## Calculated maximum shift of a host atom, outward shift of the neighbours and defect formation energy for arsenic vacancies

Below are maximum shift of a host atom, outward shift of the neighbours and defect formation energy for 8 arsenic vacancies. Every value is a calculated result. The calculations used PET-OMat-S and were run in UPET.

```
crystal     crystal structure                                                defect  max. shift of a host atom (Å)  mean outward shift of neighbours (Å)  defect formation energy (eV)
BeGeAsP                   R3m                          As vacancy, cell of 27 atoms                            0.4                                  0.18                           1.4
Cu2As                  P4/nmm                          As vacancy, cell of 23 atoms                            0.1                                 −0.01                           1.3
BaMn2As2               I4/mmm                          As vacancy, cell of 24 atoms                            0.1                                 −0.07                           3.0
Al2AsP                   P3m1                          As vacancy, cell of 35 atoms                            0.5                                 −0.11                           3.5
Al2GaAs3                 P3m1           As vacancy (next to 4 Al), cell of 23 atoms                            0.3                                 −0.15                           3.7
Al5GaAs2P4                 Cm  As vacancy (next to 2 Al and 2 Ga), cell of 35 atoms                            0.3                                 −0.18                           3.3
Al2Ga2AsP3               Amm2                          As vacancy, cell of 31 atoms                            0.2                                 −0.19                           3.1
BAs                         –                   As vacancy, sheet, cell of 31 atoms                            0.8                                 −0.40                           6.2
```

In this table, a higher defect formation energy tends to go with a smaller outward shift of the neighbours. The tendency has exceptions. The tendency does not hold for every pair. For the As vacancy in Al2AsP, the defect formation energy is higher than for the As vacancy in Al2Ga2AsP3 (3.5 eV and 3.1 eV), but the outward shift of the neighbours is larger (−0.11 Å and −0.19 Å). Of all crystals in the table, the As vacancy in BeGeAsP has the largest outward shift of the neighbours, with 0.18 Å. The As vacancy in BAs has the smallest, with −0.40 Å. Defect energies are given for atoms exchanged with the pure elements. The defects carry no charge.